**Crystals of two elements: extinction coefficient at 193 nm, median optical transition energy and refractive index at 589 nm**

The table lists the extinction coefficient at 193 nm, median optical transition energy and refractive index at 589 nm of 12 crystals of two elements, calculated with r2SCAN (shifted to the HSE06 gap) in VASP.

| crystal | extinction coefficient at 193 nm | median optical transition energy (eV) | refractive index at 589 nm |
|---|---|---|---|
| WSi2 (P6_222) | 3.790 | 3.816 | 5.85 |
| Mg2Si (antifluorite) | 2.350 | 3.352 | 4.62 |
| InTe (I4/mcm) | 2.213 | 3.382 | 4.44 |
| In3Os (P4_2/mnm) | 2.792 | 3.596 | 4.40 |
| Ga4C3 (R-3m) | 2.090 | 5.774 | 3.29 |
| PbSe2 (Pbcn) | 2.162 | 3.447 | 3.24 |
| AlAs (wurtzite) | 2.973 | 5.155 | 3.10 |
| CdS (rock salt) | 1.872 | 5.556 | 2.88 |
| Al4C3 (R-3m) | 2.267 | 6.883 | 2.72 |
| TiO2 (Pbca) | 1.760 | 7.116 | 2.46 |
| In2O3 (R-3c) | 0.478 | 9.463 | 2.03 |
| AlN (wurtzite) | 0.124 | 10.535 | 2.01 |

For the refractive index at 589 nm, the extremes are WSi2 at 5.85 and AlN at 2.01. In most cases, a crystal with a higher median optical transition energy has a lower refractive index at 589 nm. The tendency does not hold for WSi2 and InTe: WSi2 has the higher median optical transition energy, 3.816 eV against 3.382 eV, but a higher refractive index at 589 nm, 5.85 against 4.44. A mean refractive index at 589 nm of 2.61 is found for the 3 crystals that contain aluminium, and one of 3.69 for the others.